The table below lists the Young's modulus and Debye temperature of 8 crystals of space group F-43m, calculated with PBE in VASP 6.6.1. The mean atomic mass requires no calculation beyond the formula itself.

```json
[
  {"crystal": "CsRbSnBr6", "Young's modulus (GPa)": 10.87, "elastic Debye temperature (K)": 102.13, "mean atomic mass (u)": 90.7},
  {"crystal": "Li4ZnCdCl8", "Young's modulus (GPa)": 30.35, "elastic Debye temperature (K)": 246.43, "mean atomic mass (u)": 34.9},
  {"crystal": "Sc2ZnN2F2", "Young's modulus (GPa)": 98.95, "elastic Debye temperature (K)": 432.99, "mean atomic mass (u)": 31.6},
  {"crystal": "ZnIn4CdO8", "Young's modulus (GPa)": 130.53, "elastic Debye temperature (K)": 380.57, "mean atomic mass (u)": 54.6},
  {"crystal": "TaMnAlNi", "Young's modulus (GPa)": 184.51, "elastic Debye temperature (K)": 369.53, "mean atomic mass (u)": 80.4},
  {"crystal": "Zr5SiN8", "Young's modulus (GPa)": 210.94, "elastic Debye temperature (K)": 540.67, "mean atomic mass (u)": 42.6},
  {"crystal": "Be5Au", "Young's modulus (GPa)": 277.48, "elastic Debye temperature (K)": 634.70, "mean atomic mass (u)": 40.3},
  {"crystal": "TaMnAlCo", "Young's modulus (GPa)": 309.12, "elastic Debye temperature (K)": 487.37, "mean atomic mass (u)": 80.5}
]
```

CsRbSnBr6 shows the lowest Young's modulus (10.87 GPa), and TaMnAlCo the highest (309.12 GPa). Crystals with a higher Debye temperature tend to have a higher Young's modulus as well, although the trend is not strict. An exception is Sc2ZnN2F2: its Debye temperature (432.99 K) is higher than that of TaMnAlNi (369.53 K), yet its Young's modulus (98.95 GPa) is lower than that of TaMnAlNi (184.51 GPa). The 3 crystals that contain zinc have a mean Young's modulus of 86.61 GPa, against 198.58 GPa for the others.

These results say nothing about whether all the crystals can be made, and a number of them are purely hypothetical.